For 6 crystals that contain zirconium, I calculated the minimum direct gap, effective hole mass and effective electron mass with LDA, using Quantum ESPRESSO. The values are collected below. The geometries used here come from an earlier relaxation with PBE+D3(BJ). The mean atomic mass follows from the formula alone and was not calculated.

```
crystal,structure,mean atomic mass (u),minimum direct gap (eV),hole mass (mₑ),electron mass (mₑ)
ZrTi3N4Cl4,Cmm2,36,0.75,0.37,0.393
ZrPtS4,P2/m,69,0.70,0.50,0.401
ZrHfS4,P-3m1,66,1.34,0.61,0.546
Zr2SeS3,P3m1,60,0.93,0.28,0.605
Zr2BrN2Cl,R3m,54,2.02,0.97,0.867
ZrNCl,R-3m,47,2.07,0.89,0.868
```

At the upper end of the minimum direct gap values is ZrNCl with 2.07 eV. At the lower end is ZrPtS4 with 0.70 eV. There is a general tendency for the effective electron mass to be larger in crystals whose minimum direct gap is larger, with some departures. This does not hold for ZrTi3N4Cl4 and ZrPtS4. Although the minimum direct gap of ZrTi3N4Cl4 is larger (0.75 eV compared with 0.70 eV), its effective electron mass is smaller (0.393 mₑ compared with 0.401 mₑ). A mean minimum direct gap of 0.99 eV is found for the 3 crystals that contain sulfur, compared with 1.61 eV for the remainder.